# Calculated mean nearest-neighbour distance, density and formation energy of crystals that contain lead

For 10 crystals that contain lead, the mean nearest-neighbour distance, density and formation energy were calculated with PET-OMat-S using UPET, and the results are given in the table. The column of mean atomic masses is given by the formula of each crystal rather than by the calculations. Whether all of these crystals can be made is not shown by calculations of this kind, and several exist only on paper.

| crystal | structure | mean nearest-neighbour distance (Å) | density (g/cm³) | formation energy (eV/atom) | mean atomic mass (u) |
|---|---|---|---|---|---|
| CdSn2Pb3TeSe5 | Cmmm | 2.991 | 7.08 | -0.4619 | 124 |
| Zr2SiPb | Pmn2_1 | 2.752 | 8.04 | -0.3904 | 104 |
| BaMg2PbSb | Pmm2 | 3.093 | 5.53 | -0.4969 | 103 |
| TiSnPbC | P3m1 | 2.281 | 7.47 | 0.4749 | 96 |
| SiGe2Pb | P3m1 | 2.540 | 5.79 | 0.2542 | 95 |
| Be3Pb3Se4S2 | P4mm | 2.354 | 5.98 | -0.2720 | 86 |
| Ag2SnPbS4 | C2/m | 2.716 | 6.46 | -0.2539 | 84 |
| Mg2PbSe3 | P-3m1 | 2.828 | 5.72 | -0.9778 | 82 |
| Si2Ge3Pb | P3m1 | 2.476 | 5.26 | 0.1889 | 80 |
| Si4Ge5Pb | R3m | 2.455 | 4.75 | 0.1305 | 68 |

Across the table, a larger mean nearest-neighbour distance mostly coincides with a lower formation energy. Counter to the trend, SiGe2Pb shows a formation energy of 0.2542 eV/atom, which is higher than the -0.2720 eV/atom found for Be3Pb3Se4S2, even though SiGe2Pb has the larger mean nearest-neighbour distance (2.540 Å against 2.354 Å).

For the remaining crystals the mean formation energy is -0.0132 eV/atom, whereas for the 3 crystals that contain selenium it is -0.5706 eV/atom. The highest formation energy in the table is found for TiSnPbC (0.4749 eV/atom), and the lowest formation energy for Mg2PbSe3 (-0.9778 eV/atom).